The table lists minimum direct gap and effective hole mass for 20 crystals of three elements. All values were calculated with PBE in CP2K. The geometry was not relaxed here. That step used PBEsol beforehand.

\begin{tabular}{lrrr}
\hline
crystal & structure & minimum direct gap (eV) & hole mass (mₑ) \\
\hline
In2Ge2O7 & C2/m & 1.998 & 1.31 \\
Y3SbO6 & R3 & 3.093 & 2.20 \\
SnSiO4 & P-3m1 & 1.567 & 2.12 \\
MgZn5S6 & P3m1 & 2.244 & 0.48 \\
CaGeSe3 & R3c & 0.985 & 0.54 \\
Si2Ge3Sn & C222 & 0.464 & 0.09 \\
CdPbTe2 & Cm & 1.102 & 0.50 \\
RuSbS & P2\_1/c & 1.121 & 0.60 \\
Mg2Zn5O7 & Cm & 1.294 & 0.62 \\
Al5B3N8 & Pm & 3.894 & 0.94 \\
Al5As4P & R3m & 2.025 & 0.28 \\
Ce2HfO6 & P-3m1 & 1.930 & 1.77 \\
TaAlO4 & Pbcn & 3.466 & 1.47 \\
YGaN2 & P-3m1 & 0.625 & 0.44 \\
Si2CN4 & P2\_1/m & 2.408 & 1.02 \\
SrCa3O4 & R-3m & 3.784 & 0.83 \\
Si4Ge5Sn & Cm & 0.610 & 0.12 \\
Au8SO3 & P-42m & 0.417 & 0.24 \\
Lu2MgO4 & I4/mmm & 3.474 & 1.31 \\
Si5SnC6 & Cm & 1.239 & 0.56 \\
\hline
\end{tabular}

Al5B3N8 has the largest minimum direct gap in the table, at 3.894 eV. Au8SO3 has the smallest minimum direct gap, at 0.417 eV. As a rule, a larger minimum direct gap goes with a larger effective hole mass. Some crystals may not follow it. Take SrCa3O4 and SnSiO4. SrCa3O4 has the larger minimum direct gap, 3.784 eV against 1.567 eV. But its effective hole mass is smaller, 0.83 mₑ against 2.12 mₑ.